# How crystals of space group P-6m2 that contain tellurium compare in volume per atom and density

For 10 crystals of space group P-6m2 that contain tellurium, we calculate the volume per atom and density with PBE, running the calculations in the unnamed plane-wave code, and collect the results in the table below. The formula alone fixes the mean atomic mass, so this column is not a computed result.

```
crystal    volume per atom (Å³)  density (g/cm³)  mean atomic mass (u)
GaBiTe2Se                 31.05              6.6                   123
ZrTeBr                    26.52              6.2                   100
Ga2PdTe3                  29.07              6.0                   105
Sc2BeTe4                  33.01              4.4                    87
As3TeF                    28.39              4.3                    74
MgTe5                     47.37              3.9                   110
Be3Te                     17.47              3.7                    39
Be7Te                     11.46              3.5                    24
GaSbTeSe2                 47.68              3.3                    95
Mg7Te                     25.12              2.5                    37
```

Crystals with a higher mean atomic mass mostly have a larger volume per atom as well. Compare GaBiTe2Se with GaSbTeSe2. The mean atomic mass is higher for GaBiTe2Se, 123 u against 95 u, and still the volume per atom of GaBiTe2Se is smaller: 31.05 Å³ against 47.68 Å³.

ZrTeBr and Sc2BeTe4 break the pattern too. ZrTeBr has the higher mean atomic mass, 100 u against 87 u, yet its volume per atom of 26.52 Å³ is smaller than the 33.01 Å³ of Sc2BeTe4. Between Be7Te, at 11.46 Å³, and GaSbTeSe2, at 47.68 Å³, lie the volumes per atom of all the other crystals. Split the table in two: 3 crystals contain beryllium and average a volume per atom of 20.65 Å³, and the remaining ones average 33.60 Å³.